GPAW 26.7.0 calculations at the PBEsol level gave the mean nearest-neighbour distance, density and band gap of the 8 crystals of space group R-3m listed here.

| crystal | mean nearest-neighbour distance (Å) | density (g/cm³) | band gap (eV) |
|---|---|---|---|
| MgAu | 2.7888 | 9.93 | 0.000 |
| TaVTe2 | 2.7563 | 10.55 | 0.000 |
| LiSbS2 | 2.6893 | 4.05 | 0.861 |
| LuYCu6 | 2.5161 | 8.33 | 0.000 |
| CoNiSi4 | 2.2963 | 5.00 | 0.000 |
| MgS2 | 2.2576 | 2.41 | 0.882 |
| In2O3 | 1.9440 | 3.28 | 0.716 |
| MgO2 | 1.6741 | 3.11 | 2.494 |

The band gap averages 1.125 eV over the 3 crystals that contain magnesium and 0.315 eV over all others. As a rule, a higher density goes with a smaller band gap in this table. Compare LiSbS2 and In2O3: the density is 4.05 g/cm³ against 3.28 g/cm³, the band gap 0.861 eV against 0.716 eV, so LiSbS2 combines a higher density with a band gap that is larger.